# Point defects in crystals that contain phosphorus and their distance to the site's neighbours and change in volume per atom

I calculated the distance to the site's neighbours and change in volume per atom of 9 point defects in crystals that contain phosphorus with PET-OMAD-S, running UPET 0.3.1, and set out the values in the table below.

| crystal | crystal structure | defect | mean distance to neighbours (Å) | change in volume (%) |
|---|---|---|---|---|
| Al2Ga2Sb2AsP | Pm | 12.5% Si | 2.50 | -0.575 |
| Ba3Zn3P2TeO14 | P321 | Bi-doped, cell of 46 atoms | 2.00 | 3.216 |
| Ga2SbP | R3m | 12.5% Cd | 2.62 | 1.487 |
| TaNbP2 | Pmm2 | Mo-doped, cell of 32 atoms | 2.49 | -0.576 |
| Ga3AsPN | P3m1 | S-doped, cell of 24 atoms | 2.38 | -0.634 |
| Li4Zn4As3P | P-43m | In-doped, cell of 24 atoms | 2.63 | 3.239 |
| BaMg2P2 | P-3m1 | Ag-doped, cell of 30 atoms | 2.67 | -0.555 |
| AlInBiP | Pm | Se-doped, cell of 32 atoms | 2.70 | -1.439 |
| Ga6Sb2As3P | Pmm2 | 8.33% Sn | 2.66 | 2.267 |

For these crystals, distance to the site's neighbours and change in volume per atom seem to vary independently of one another. No crystal in the table exceeds In-doped Li4Zn4As3P in change in volume per atom (3.239 %), and none falls below Se-doped AlInBiP (-1.439 %). I find Ag-doped BaMg2P2 and Ga6Sb2As3P with 8.33% Sn almost equal in distance to the site's neighbours (2.67 Å and 2.66 Å), yet far apart in change in volume per atom (-0.555 % and 2.267 %).